Calculations with PBEsol in VASP were carried out for 6 crystals that contain copper, and the resulting density of states near the Fermi level, maximum zone-centre phonon frequency without LO shift, elastic constant C12 and elastic constant C11 are collected in the table.

| crystal | structure | DOS within 0.2 eV of the Fermi level (states/eV per atom) | max. phonon at Γ, no LO shift (cm⁻¹) | C12 (GPa) | C11 (GPa) |
|---|---|---|---|---|---|
| NaCu4Se3 | P4/mmm | 0.353 | 203.64 | 29.5 | 77.42 |
| CuAgSn | I4/mmm | 0.331 | 181.62 | 53.7 | 121.85 |
| AlCu2Mo | F-43m | 0.963 | 311.63 | 153.2 | 177.51 |
| NbAlCuPt | F-43m | 0.603 | 258.12 | 188.6 | 206.98 |
| Nb2CuRu | P4/mmm | 0.791 | 215.54 | 174.8 | 269.71 |
| CuAgRu | P3m1 | 0.927 | 232.96 | 187.7 | 313.40 |

Of all entries, AlCu2Mo has the highest density of states near the Fermi level, at 0.963 states/eV per atom, while CuAgSn has the lowest density of states near the Fermi level, at 0.331 states/eV per atom. Maximum zone-centre phonon frequency without LO shift and density of states near the Fermi level follow each other loosely: the crystals with a higher maximum zone-centre phonon frequency without LO shift are mostly those with a higher density of states near the Fermi level. An exception is found for NbAlCuPt and Nb2CuRu: NbAlCuPt has the higher maximum zone-centre phonon frequency without LO shift of the two (258.12 cm⁻¹ against 215.54 cm⁻¹), yet its density of states near the Fermi level is lower (0.603 states/eV per atom against 0.791 states/eV per atom).